**Computed Young's modulus and density of crystals of four elements**

Here we have 12 crystals of four elements, and for each of them the Young's modulus and density as calculated with PET-MAD-S 1.6. The calculations were run in UPET 0.3.1.

```
crystal	structure	Young's modulus (GPa)	density (g/cm³)
TaNbCN	Imm2	392.08	11.1
ZrHfVN3	P-3m1	344.53	9.3
HfTiCu2Ge2	Cmcm	179.45	9.1
CaZrGa2Pb2	Amm2	70.94	7.7
LuAgSeS	I4_1md	77.24	7.4
HfGe2SnO8	Cmm2	304.04	7.3
Zn3HgTe2Se2	P3m1	55.95	6.2
Ca4Zr3HfTe12	P-1	56.25	5.7
CsTiTlF6	P3m1	32.60	5.4
KCuAgI3	Pmm2	19.90	4.9
Al2InSbAs4	Pm	42.71	4.6
Si4GeSnN8	Pm	206.27	4.2
```

If we compare the density with the Young's modulus, we find that the two rise together for the most part. One exception is Zn3HgTe2Se2 compared with Si4GeSnN8. Although the density of Zn3HgTe2Se2 is higher, at 6.2 g/cm³ against 4.2 g/cm³, its Young's modulus of 55.95 GPa is lower than the 206.27 GPa of Si4GeSnN8. A close match in density does not guarantee one in Young's modulus. LuAgSeS and HfGe2SnO8, at 7.4 g/cm³ and 7.3 g/cm³, have Young's moduli of 77.24 GPa and 304.04 GPa.

Calculations of this kind do not show whether all of these crystals can be made, and some of them exist only on paper.